Crystals of space group Pnma: formation energy, maximum atomic spin moment and volume per atom

I calculated the formation energy, maximum atomic spin moment and volume per atom of 15 crystals of space group Pnma with PBE. The program used was VASP 6.6.1. The results are collected in the table.

| crystal | formation energy (eV/atom) | max. spin moment of an atom (μB) | volume per atom (Å³) |
|---|---|---|---|
| ZrNiC2 | 0.126 | 0.00 | 10.0 |
| Sr2CoAg | 0.120 | 1.38 | 29.4 |
| YCrAl3 | -0.210 | 2.31 | 19.0 |
| Sr2MnInGe2 | -0.345 | 3.48 | 25.3 |
| La2ZnFeRh2 | -0.444 | 2.80 | 20.6 |
| LaFeRhGe4 | -0.451 | 0.89 | 17.8 |
| VNiB2 | -0.524 | 0.00 | 8.7 |
| Al2CoPd4 | -0.589 | 1.62 | 14.3 |
| ScNiSn | -0.627 | 0.00 | 18.2 |
| Sc2HfCoGe3 | -0.692 | 0.00 | 17.4 |
| TaNiP | -0.762 | 0.00 | 13.0 |
| HfFeSi | -0.771 | 0.00 | 14.5 |
| TaCoP | -0.834 | 0.00 | 12.7 |
| HfNiP | -1.070 | 0.00 | 13.9 |
| ZrFeP | -1.086 | 0.00 | 14.0 |

Of all crystals in the table, Sr2CoAg has the largest volume per atom, at 29.4 Å³. VNiB2 has the smallest volume per atom, at 8.7 Å³. The columns for volume per atom and maximum atomic spin moment show a trend. The maximum atomic spin moment mostly increases as the volume per atom increases.

The trend does not hold for ScNiSn and Al2CoPd4. ScNiSn has a volume per atom of 18.2 Å³, while Al2CoPd4 has 14.3 Å³. However, ScNiSn has a maximum atomic spin moment of 0.00 μB, which is smaller than the 1.62 μB of Al2CoPd4. Sr2CoAg and YCrAl3 are another exception. Sr2CoAg has the larger volume per atom, with 29.4 Å³ against 19.0 Å³. Still, its maximum atomic spin moment of 1.38 μB is smaller than the 2.31 μB of YCrAl3. Al2CoPd4 and HfFeSi have nearly the same volume per atom, 14.3 Å³ and 14.5 Å³. Their maximum atomic spin moment, however, is clearly different: 1.62 μB against 0.00 μB. The mean volume per atom differs between two groups. It is 12.8 Å³ for the 5 crystals that contain nickel. It is 18.5 Å³ for the others. With PBE, volumes tend to be slightly too large. The densities then tend to be slightly too small.